This entry recorded the degree of spin polarisation near the Fermi level and Fermi velocity of 7 crystals with the Heusler structure. All values were calculated at the LDA level with SIESTA. The crystal structures had been relaxed beforehand with PBE.

```
crystal  degree of spin polarisation (%)  mean Fermi velocity (×10⁵ m/s)
MnNi2Sn                               27                           4.317
FeCo2Pt                               78                           2.103
MnCd2Rh                               31                           4.392
CoAg2Sn                               79                           1.932
Ta2CoMo                               26                           3.038
TiAl2Pt                               42                           2.445
MnAlAu2                               26                           7.825
```

The table showed a tendency for crystals of higher Fermi velocity to have a lower degree of spin polarisation near the Fermi level. Compared with Ta2CoMo, MnCd2Rh had a higher Fermi velocity, 4.392 ×10⁵ m/s against 3.038 ×10⁵ m/s, but a higher degree of spin polarisation near the Fermi level, 31 % against 26 %, contrary to the tendency. Averaged over the 3 crystals that contain cobalt, the degree of spin polarisation near the Fermi level was 61 %, and over the rest 32 %.